**Table of lattice parameter a and effective hole mass for crystals of space group P3m1**

This table holds calculated lattice parameter a and effective hole mass for 9 crystals of space group P3m1. The method is PBEsol+D3(BJ), the program GPAW.

| crystal | a (Å) | hole mass (mₑ) |
|---|---|---|
| GaAlSb2 | 4.28 | 0.117 |
| Al3Sb2As | 4.20 | 0.203 |
| GaBSbP | 3.72 | 0.242 |
| AlGa2P3 | 3.85 | 0.246 |
| Al2GaAsP2 | 3.89 | 0.275 |
| GaAlP2 | 3.84 | 0.302 |
| Al3AsP2 | 3.89 | 0.312 |
| BeCdSeS | 3.74 | 0.354 |
| Zn2BeSeS2 | 3.70 | 0.381 |

The effective hole mass ranges from 0.117 mₑ for GaAlSb2 to 0.381 mₑ for Zn2BeSeS2. A larger lattice parameter a tends to go with a smaller effective hole mass. One exception is Al3AsP2. Its lattice parameter a is larger than that of GaBSbP, 3.89 Å against 3.72 Å, but its effective hole mass is larger, 0.312 mₑ against 0.242 mₑ. Similar lattice parameter a does not mean similar effective hole mass: GaBSbP and BeCdSeS have 3.72 Å and 3.74 Å, but 0.242 mₑ and 0.354 mₑ.